Formation energy and density of crystals of three elements

This table holds calculated values of formation energy and density for 10 crystals of three elements. The calculations used PBE and were run in VASP. The mean atomic mass listed here is derived from the formula rather than calculated.

```
crystal    structure  mean atomic mass (u)  formation energy (eV/atom)  density (g/cm³)
SrCaF4          R-3m                    34                     -3.9242            3.673
Cs3AlF6        Fm-3m                    54                     -3.1360            4.296
Ba3SiO         Pm-3m                    91                     -1.1404            4.754
LaNdH6          R-3m                    36                     -0.5759            5.877
Hf3Ti5Si8         Pm                    62                     -0.7720            6.560
Zr4MoN5         R-3m                    53                     -1.4257            7.523
Nb6CN2         P-31m                    66                     -0.8373            8.038
TiCo4Mo        F-43m                    63                     -0.1076            8.704
TiPtGe2       Pmc2_1                    97                     -0.4495            9.478
CoPdAs          Pnma                    80                     -0.3140            9.649
```

No crystal in the table exceeds the density of CoPdAs, and none falls below that of SrCaF4. Crystals with a higher density mostly have a higher formation energy as well.

Zr4MoN5 and LaNdH6 go against this tendency. Zr4MoN5 has the higher density (7.523 g/cm³ against 5.877 g/cm³), yet its formation energy, -1.4257 eV/atom, is lower than that of LaNdH6, -0.5759 eV/atom. Crystals that contain titanium (3 in the table) reach a mean density of 8.247 g/cm³, compared with 6.259 g/cm³ for the rest.